The table lists Fermi velocity and density of states near the Fermi level for 10 crystals that contain nickel, calculated with r2SCAN in VASP. Relaxation of the structures was done earlier with PBEsol. Unlike the other columns, the mean atomic mass follows from the formula alone.

| crystal | mean atomic mass (u) | mean Fermi velocity (×10⁵ m/s) | DOS within 0.2 eV of the Fermi level (states/eV per atom) |
|---|---|---|---|
| Al2Ni (Immm) | 37.6 | 7.6 | 0.3 |
| MgNiAs (half-Heusler) | 52.6 | 5.9 | 0.5 |
| CoNiPt2 (P3m1) | 126.9 | 3.7 | 1.0 |
| NbCo2Ni (P4/mmm) | 67.4 | 3.7 | 0.3 |
| FeNi2Pd (R3m) | 69.9 | 3.4 | 0.9 |
| CoNiPt2 (Cm) | 126.9 | 3.4 | 0.9 |
| NiCuRu (P3m1) | 74.4 | 3.3 | 1.1 |
| CoNiPd2 (P3m1) | 82.6 | 3.0 | 1.1 |
| Ni2Pd (Immm) | 74.6 | 2.9 | 1.3 |
| MnFeNi (P3m1) | 56.5 | 2.9 | 1.2 |

For the 3 entries that contain palladium, the mean density of states near the Fermi level comes to 1.1 states/eV per atom, compared with 0.8 states/eV per atom for the rest. A higher density of states near the Fermi level mostly goes with a lower Fermi velocity. An exception: MgNiAs has the higher density of states near the Fermi level (0.5 states/eV per atom against 0.3 states/eV per atom for NbCo2Ni) but a higher Fermi velocity (5.9 ×10⁵ m/s against 3.7 ×10⁵ m/s).